This entry collects elastic constant C13, elastic constant C44 and Debye temperature of 7 crystals that contain scandium. We calculated everything with PBEsol, using the unnamed plane-wave code.

| crystal | C13 (GPa) | C44 (GPa) | elastic Debye temperature (K) |
|---|---|---|---|
| ScAlBi2O6 (P4/mmm) | 102.09 | 85 | 501 |
| Y3ScIn4B4N12 (P3m1) | 51.48 | 45 | 424 |
| YSc4N5 (I4/mmm) | 98.52 | 155 | 817 |
| Sc5InN6 (P-3m1) | 100.40 | 127 | 773 |
| YSc4N5 (R-3m) | 97.18 | 153 | 816 |
| YSc2AlN4 (I4/mmm) | 123.92 | 146 | 795 |
| Sc2Ge (P6_3/mmc) | 40.41 | 56 | 362 |

Of all crystals in the table, YSc4N5 (I4/mmm) has the highest Debye temperature (817 K) and Sc2Ge the lowest Debye temperature (362 K). Debye temperature and elastic constant C44 tend to go up together here: where the Debye temperature is higher, the elastic constant C44 is mostly higher as well. Not every pair follows it. For Y3ScIn4B4N12 the Debye temperature is 424 K and for Sc2Ge it is 362 K, but the elastic constant C44 of Y3ScIn4B4N12 (45 GPa) is lower than that of Sc2Ge (56 GPa).